**Worked example on crystals that contain cobalt: mean nearest-neighbour distance and Young's modulus**

In the table, 9 crystals that contain cobalt appear with their mean nearest-neighbour distance and Young's modulus. Each value was calculated with SevenNet-l3i5 in SevenNet.

| crystal | structure | mean nearest-neighbour distance (Å) | Young's modulus (GPa) |
|---|---|---|---|
| Sc2NbCoO6 | C2/m | 1.99 | 99 |
| CoPtSi2 | Pmn2_1 | 2.33 | 121 |
| V2CoNiSiGe | I2_12_12_1 | 2.35 | 111 |
| Co4Pd | Cmcm | 2.41 | 146 |
| CoNi3Ge8 | P4/mmm | 2.44 | 42 |
| MnAl4Co2Ni | Cmmm | 2.48 | 190 |
| Ti6NbCo16Mo | I-42m | 2.48 | 185 |
| Co2Ni2Cu3Pd | Pmm2 | 2.49 | 174 |
| CoNiPt2 | Pmmm | 2.65 | 241 |

On the whole, the Young's modulus was higher where the mean nearest-neighbour distance was larger. This did not hold for CoNi3Ge8 and CoPtSi2. Although the mean nearest-neighbour distance was larger for CoNi3Ge8 (2.44 Å) than for CoPtSi2 (2.33 Å), the Young's modulus of CoNi3Ge8 (42 GPa) was lower than that of CoPtSi2 (121 GPa). Of all entries, CoNiPt2 had the highest Young's modulus (241 GPa) and CoNi3Ge8 the lowest Young's modulus (42 GPa).